### Crystals of space group P-4m2 compared by maximum zone-centre phonon frequency without LO shift, effective electron mass and mean nearest-neighbour distance

The table lists the maximum zone-centre phonon frequency without LO shift, effective electron mass and mean nearest-neighbour distance of 7 crystals of space group P-4m2, all calculated with LDA in CP2K 2026.2.

```
crystal   max. phonon at Γ, no LO shift (cm⁻¹)  electron mass (mₑ)  mean nearest-neighbour distance (Å)
HgPbS2                                  257.79                 0.2                                2.599
SiSnS4                                  592.49                 0.4                                2.269
YInN2                                   575.68                 0.2                                2.188
SiGeS4                                  631.71                 0.4                                2.178
YScN2                                   596.01                 0.7                                2.131
GaAlN2                                  706.26                 0.3                                1.893
Si2SnCO8                               1248.62                 0.8                                1.520
```

The largest mean nearest-neighbour distance belongs to HgPbS2, at 2.599 Å, and the smallest mean nearest-neighbour distance to Si2SnCO8, at 1.520 Å. Mean nearest-neighbour distance and maximum zone-centre phonon frequency without LO shift roughly move against each other: where the mean nearest-neighbour distance is larger, the maximum zone-centre phonon frequency without LO shift is mostly lower. The trend fails for SiSnS4 and YInN2. SiSnS4 leads in mean nearest-neighbour distance, 2.269 Å to 2.188 Å, and yet its maximum zone-centre phonon frequency without LO shift of 592.49 cm⁻¹ is higher than the 575.68 cm⁻¹ of YInN2.